Here, 7 crystals of three elements are listed with their density, c-axis product of resistivity and mean free path and c-axis Drude plasma energy. Each value was computed with r2SCAN in the unnamed plane-wave code.

| crystal | structure | density (g/cm³) | c-axis product of resistivity and mean free path (×10⁻¹⁶ Ω m²) | c-axis Drude plasma energy (eV) |
|---|---|---|---|---|
| TiTa2Ru3 | P4/mmm | 12.933 | 6.1 | 5.84 |
| NbVMo2 | P4/mmm | 8.980 | 6.3 | 8.02 |
| GaNiCu | P3m1 | 8.677 | 8.8 | 6.67 |
| Ti2NiW | P4/mmm | 9.560 | 14.5 | 3.95 |
| Nb2RuMo | P4/mmm | 9.793 | 15.5 | 4.37 |
| SrAl2Ga2 | P-3m1 | 3.886 | 22.0 | 3.90 |
| TaSiAs | P4/nmm | 9.770 | 28.3 | 3.08 |

There is no obvious pattern linking the density to the c-axis product of resistivity and mean free path in these data. Nb2RuMo has a density of 9.793 g/cm³, and TaSiAs has 9.770 g/cm³. These are nearly the same. Their values of c-axis product of resistivity and mean free path, 15.5 ×10⁻¹⁶ Ω m² and 28.3 ×10⁻¹⁶ Ω m², are clearly different. The density ranges from 3.886 g/cm³ for SrAl2Ga2 to 12.933 g/cm³ for TiTa2Ru3.